Calculations with VASP 6.6.1 at the PBEsol level have now been completed for 9 crystals that contain germanium, and the table gives their shear modulus, mean nearest-neighbour distance and density. Mean atomic masses were taken from the formulas, not from the calculations.

\begin{tabular}{lrrrrr}
\hline
crystal & structure & shear modulus (GPa) & mean nearest-neighbour distance (Å) & mean atomic mass (u) & density (g/cm³) \\
\hline
MgAl2GeN4 & I-4 & 101.5 & 1.91 & 25.9 & 3.882 \\
Pt2SiGe & P4mm & 69.7 & 2.48 & 122.7 & 13.547 \\
Ti4Pt4SiGe3 & P-43m & 66.9 & 2.54 & 101.5 & 9.854 \\
Sr6GeO8 & Fm-3m & 57.6 & 2.27 & 48.4 & 4.846 \\
Si4GeSn & Imm2 & 49.8 & 2.42 & 50.6 & 3.721 \\
Ni4Si3Ge & R3 & 47.6 & 2.36 & 49.0 & 7.045 \\
GeSe & R3m & 34.1 & 2.67 & 75.8 & 5.756 \\
CsGeI2Br & Cm & 7.8 & 2.93 & 107.8 & 4.565 \\
Ba4GeBr4 & P-43m & 2.4 & 3.21 & 104.6 & 3.776 \\
\hline
\end{tabular}

In general, the mean nearest-neighbour distance is smaller where the shear modulus is higher, with some exceptions. For Ti4Pt4SiGe3 and Ni4Si3Ge, things go the other way: Ti4Pt4SiGe3 leads in shear modulus with 66.9 GPa against 47.6 GPa, but its mean nearest-neighbour distance is larger, at 2.54 Å compared with 2.36 Å. For shear modulus, the range runs from 2.4 GPa for Ba4GeBr4 up to 101.5 GPa for MgAl2GeN4.

These calculations leave open whether all the crystals can be made, and some are known only on paper.